This table presents the formation energy and volume per atom of 6 crystals of three elements. The values were computed with SevenNet-l3i5 using SevenNet 0.13.0.

| crystal | structure | formation energy (eV/atom) | volume per atom (Å³) |
|---|---|---|---|
| YGaSi | P-62m | −0.5008 | 20.102 |
| HfTiW4 | F-43m | −0.1053 | 18.015 |
| HfCu2P2 | P-3m1 | −0.6288 | 15.376 |
| TaBiO4 | Pmn2_1 | −2.0469 | 14.555 |
| Al4GaCo5 | P4/mmm | −0.5818 | 11.704 |
| GaAlN2 | Cm | −0.9795 | 11.172 |

Among the crystals in the table, HfTiW4 has the highest formation energy, at −0.1053 eV/atom, while TaBiO4 has the lowest, at −2.0469 eV/atom. As a rule, those crystals whose volume per atom is larger also have a formation energy that is higher. Not every crystal fits. YGaSi has a larger volume per atom than HfTiW4 (20.102 Å³ against 18.015 Å³), but a lower formation energy (−0.5008 eV/atom against −0.1053 eV/atom).